We ran PBE+D3(BJ) calculations in GPAW for 10 point defects in crystals that contain tellurium. The table shows the resulting maximum gap near the Fermi level and distance to the site's neighbours.

```
crystal	crystal structure	defect	max. gap near the Fermi level (eV)	mean distance to neighbours (Å)
WMoTeSe3	P3m1	In-doped, cell of 24 atoms	0.354	2.683
WMoTeS3	P3m1	As-doped, cell of 24 atoms	0.305	2.556
Y2Bi2Te3Se3	Cm	I-doped, cell of 30 atoms	0.668	3.332
Mo2TeSe2S	P3m1	I-doped, cell of 24 atoms	0.487	2.741
Ga6In2TeSe7	P3m1	5.56% Sn	0.364	2.793
WTeSe	P-6m2	Nb-doped, cell of 24 atoms	0.471	2.756
TeI	–	Cl-doped, sheet, cell of 32 atoms	0.761	2.894
PbBi2Sb2Te7	P3m1	Mg-doped, cell of 36 atoms	0.385	2.975
WMoTe2S2	P3m1	Cl-doped, cell of 24 atoms	0.274	2.496
W4Te3Se5	P3m1	Bi-doped, cell of 36 atoms	0.480	2.855
```

Compare the distance to the site's neighbours and maximum gap near the Fermi level columns. Mostly, where the distance to the site's neighbours is larger, the maximum gap near the Fermi level is larger too. Not all crystals follow it. Mg-doped PbBi2Sb2Te7 has a larger distance to the site's neighbours than I-doped Mo2TeSe2S, 2.975 Å versus 2.741 Å. Its maximum gap near the Fermi level, however, is smaller: 0.385 eV versus 0.487 eV. Take the 4 crystals that contain molybdenum. On average, their maximum gap near the Fermi level is 0.355 eV. The other crystals average 0.521 eV.